Computed volume per atom and maximum zone-centre phonon frequency without LO shift of crystals that contain germanium

We calculated the volume per atom and maximum zone-centre phonon frequency without LO shift of 15 crystals that contain germanium with PBE in VASP, and the table collects the results.

| crystal | structure | volume per atom (Å³) | max. phonon at Γ, no LO shift (cm⁻¹) |
|---|---|---|---|
| HfSi2GeO8 | I-4m2 | 10.398 | 1030.37 |
| SiGeN2O | Cc | 13.167 | 962.36 |
| Si2GeO6 | C2 | 13.654 | 1091.71 |
| HfIn2GeO7 | Cm | 14.539 | 914.59 |
| CaGaGeH | P3m1 | 17.913 | 1152.05 |
| Si7Ge | Pmm2 | 20.787 | 494.01 |
| Ca3GeO | Pm-3m | 21.328 | 326.42 |
| Si5Ge3 | Cmm2 | 21.532 | 472.26 |
| SiGe | Pmma | 21.935 | 467.15 |
| GeSnS2 | R-3m | 22.459 | 225.14 |
| SiGe3 | P3m1 | 22.856 | 378.85 |
| Si3Ge4Sn | Pmm2 | 23.654 | 387.39 |
| GaGe | zinc blende | 24.337 | 186.51 |
| Ge3Sn | P-3m1 | 27.112 | 261.05 |
| GePb3 | P-4m2 | 38.531 | 160.47 |

The highest maximum zone-centre phonon frequency without LO shift belongs to CaGaGeH, at 1152.05 cm⁻¹. The lowest belongs to GePb3, at 160.47 cm⁻¹. The volume per atom and the maximum zone-centre phonon frequency without LO shift tend to move in opposite directions: a larger volume per atom usually means a lower maximum zone-centre phonon frequency without LO shift. The tendency does not hold for CaGaGeH and SiGeN2O. Although CaGaGeH has the larger volume per atom, 17.913 Å³ compared with 13.167 Å³, its maximum zone-centre phonon frequency without LO shift of 1152.05 cm⁻¹ is higher than the 962.36 cm⁻¹ of SiGeN2O. Of the crystals listed, 5 contain oxygen. Their mean maximum zone-centre phonon frequency without LO shift is 865.09 cm⁻¹, compared with 418.49 cm⁻¹ for the others.